We report here the longitudinal speed of sound and lattice parameter a of 13 crystals of space group Pmmm that contain platinum, as calculated at the SevenNet-l3i5 level in SevenNet 0.13.0.

| crystal | longitudinal speed of sound (km/s) | a (Å) |
|---|---|---|
| Co3Ni7PdPt | 5.602 | 3.68 |
| Fe3Ni7PdPt | 5.582 | 3.66 |
| Fe2CoPt | 5.466 | 2.66 |
| Ni7PdPtRu3 | 5.446 | 3.72 |
| FeCoNiPt | 4.981 | 3.66 |
| MnFe2Co5Pt4 | 4.958 | 3.66 |
| MnFeCoPt | 4.914 | 3.70 |
| MnFe2Ni5Pt4 | 4.739 | 3.67 |
| FeNi2Pt | 4.734 | 2.62 |
| CoNiPt2 | 4.668 | 2.71 |
| NiPdPt2 | 4.330 | 2.78 |
| FeNiPt2 | 4.303 | 2.73 |
| Pd2Pt2GeSn | 3.572 | 3.83 |

The data show no consistent trend linking the longitudinal speed of sound to the lattice parameter a. At 3.83 Å, the lattice parameter a of Pd2Pt2GeSn is the largest in the set. The smallest value, 2.62 Å, belongs to FeNi2Pt. Separating the table into the 3 crystals that contain manganese and the others gives mean lattice parameters a of 3.68 Å and 3.21 Å respectively.